The table below lists 12 crystals that contain magnesium with their formation energy and density. All values were calculated with PBEsol in VASP.

```
crystal       structure  formation energy (eV/atom)  density (g/cm³)
MgCd3O4            Cmmm                     −1.4615             7.23
MgCd3O4           Pm-3m                     −1.4282             7.14
Mg2Cd2SO3        P4/mmm                     −1.4710             5.44
MgZnCd2Te4         Pmm2                     −0.4859             5.29
MgCuTe2            P3m1                     −0.3181             5.01
Mg3Zn4Cd2Se9         Cm                     −0.8150             4.72
MgGeO3               Cm                     −2.0466             4.45
Mg5Te4Se            R3m                     −0.8857             3.71
CaMg7Ge4          P-43m                     −0.3159             3.08
SrMg2Al          P4/mmm                      0.0336             2.56
MgP4             P2_1/c                     −0.3248             2.55
Mg14ZnSb          P-6m2                     −0.0319             2.51
```

SrMg2Al has the highest formation energy of all entries (0.0336 eV/atom), while MgGeO3 has the lowest (−2.0466 eV/atom). Crystals with a higher formation energy mostly have a lower density.

This does not hold for MgCd3O4 (Pm-3m) and MgGeO3. The formation energy of MgCd3O4 (Pm-3m) is higher (−1.4282 eV/atom against −2.0466 eV/atom), but its density of 7.14 g/cm³ is higher than the 4.45 g/cm³ of MgGeO3. If you take only the 4 crystals that contain oxygen, the mean formation energy is −1.6018 eV/atom, compared with −0.3930 eV/atom for the rest. The formation energy is almost equal for MgCuTe2 (−0.3181 eV/atom) and CaMg7Ge4 (−0.3159 eV/atom). Their density differs clearly, with 5.01 g/cm³ against 3.08 g/cm³.